Films with (001) faces compared by ionisation energy, minimum direct gap, mean nearest-neighbour distance and surface energy

The following table gives calculated ionisation energy, minimum direct gap, mean nearest-neighbour distance and surface energy for 11 films with (001) faces. The calculations used r2SCAN and were carried out in VASP 6.6.1.

```
crystal       crystal structure    film  ionisation energy (eV)  minimum direct gap (eV)  mean nearest-neighbour distance (Å)  surface energy (J/m²)
MgInBr3(001)               Pnma  15.1 Å                    5.90                    2.596                                 2.74                   0.08
CsCl(001)             rock salt   7.1 Å                    6.03                    5.391                                 3.42                   0.11
NaBF4(001)                 Cmcm  10.3 Å                    9.78                    9.168                                 1.55                   0.19
PbSe(001)             rock salt  12.4 Å                    4.63                    1.377                                 2.86                   0.20
MgTe(001)             rock salt  17.9 Å                    5.16                    1.300                                 2.90                   0.28
AlAs(001)                  Pa-3  13.9 Å                    5.62                    1.508                                 2.40                   0.65
TaVO5(001)               P2_1/m  12.4 Å                    6.12                    0.983                                 1.81                   0.72
Sr2PdO3(001)               Immm  19.1 Å                    2.92                    0.795                                 2.18                   0.73
CdO(001)              rock salt  18.8 Å                    5.00                    1.451                                 2.36                   0.76
SiGeO4(001)             P-42_1m   5.6 Å                    8.38                    3.904                                 1.68                   1.10
TaInO4(001)                P2/c   7.8 Å                    6.86                    3.178                                 1.94                   1.58
```

The ionisation energy spans a range from 2.92 eV for Sr2PdO3(001) up to 9.78 eV for NaBF4(001). Sorting by ionisation energy and by minimum direct gap gives broadly similar orders, since crystals with a higher ionisation energy tend to have a larger minimum direct gap. When TaVO5(001) and AlAs(001) are compared, the tendency is reversed: TaVO5(001) has the higher ionisation energy, 6.12 eV against 5.62 eV, yet its minimum direct gap is smaller, 0.983 eV against 1.508 eV. Compare CsCl(001) (ionisation energy 6.03 eV) with TaVO5(001) (ionisation energy 6.12 eV). The ionisation energy is nearly the same, yet the minimum direct gap is 5.391 eV in one case and 0.983 eV in the other.